Electron affinity, ionisation energy and minimum direct gap for a set of films with (001) faces

For this report I calculated the electron affinity, ionisation energy and minimum direct gap of 14 films with (001) faces, using HSE06@PBE in GPAW 26.7.0, and the results are gathered in the table below. The geometries come from an earlier relaxation with PBEsol.

<table>
<tr><th>crystal</th><th>crystal structure</th><th>film</th><th>electron affinity (eV)</th><th>ionisation energy (eV)</th><th>minimum direct gap (eV)</th></tr>
<tr><td>ZrSiO4(001)</td><td>I4_1/a</td><td>10.5 Å</td><td>2.44</td><td>8.711</td><td>6.37</td></tr>
<tr><td>Li2PtF6(001)</td><td>P4_2/mnm</td><td>4.6 Å</td><td>3.65</td><td>8.325</td><td>4.67</td></tr>
<tr><td>Al2Si2O7(001)</td><td>C2/c</td><td>13.2 Å</td><td>1.63</td><td>8.248</td><td>6.62</td></tr>
<tr><td>RbLiF2(001)</td><td>C2/c</td><td>11.6 Å</td><td>0.74</td><td>7.824</td><td>7.09</td></tr>
<tr><td>GaCl2(001)</td><td>Pnna</td><td>14.2 Å</td><td>2.94</td><td>7.669</td><td>4.74</td></tr>
<tr><td>SiGeN2O(001)</td><td>P2_1</td><td>19.2 Å</td><td>3.20</td><td>7.469</td><td>4.52</td></tr>
<tr><td>MgSiO3(001)</td><td>C2/c</td><td>7.4 Å</td><td>2.40</td><td>7.268</td><td>5.06</td></tr>
<tr><td>LiI(001)</td><td>rock salt</td><td>8.9 Å</td><td>1.42</td><td>6.593</td><td>5.28</td></tr>
<tr><td>PtI2(001)</td><td>P2_1/c</td><td>6.8 Å</td><td>5.26</td><td>6.105</td><td>1.01</td></tr>
<tr><td>ZrS2(001)</td><td>P2_1/c</td><td>12.4 Å</td><td>3.90</td><td>5.928</td><td>2.19</td></tr>
<tr><td>NaH(001)</td><td>rock salt</td><td>7.2 Å</td><td>0.81</td><td>4.869</td><td>5.21</td></tr>
<tr><td>TlHgSe(001)</td><td>–</td><td>7 Å, Tl at the surface</td><td>3.53</td><td>4.484</td><td>0.95</td></tr>
<tr><td>Na2S(001)</td><td>Pnma</td><td>4.2 Å</td><td>1.29</td><td>3.764</td><td>2.47</td></tr>
<tr><td>BaSrPdO3(001)</td><td>–</td><td>13 Å, Ba at the surface</td><td>1.49</td><td>3.361</td><td>2.29</td></tr>
</table>

In most cases a higher ionisation energy goes with a larger minimum direct gap. One exception concerns Li2PtF6(001) and LiI(001). The ionisation energy is higher for Li2PtF6(001) (8.325 eV) than for LiI(001) (6.593 eV), while the minimum direct gap of Li2PtF6(001), at 4.67 eV, is smaller than that of LiI(001), at 5.28 eV. Taking the 4 crystals that contain silicon on their own gives a mean minimum direct gap of 5.64 eV, while the rest of the table averages 3.59 eV. The minimum direct gap is largest for RbLiF2(001), at 7.09 eV, and smallest for TlHgSe(001), at 0.95 eV.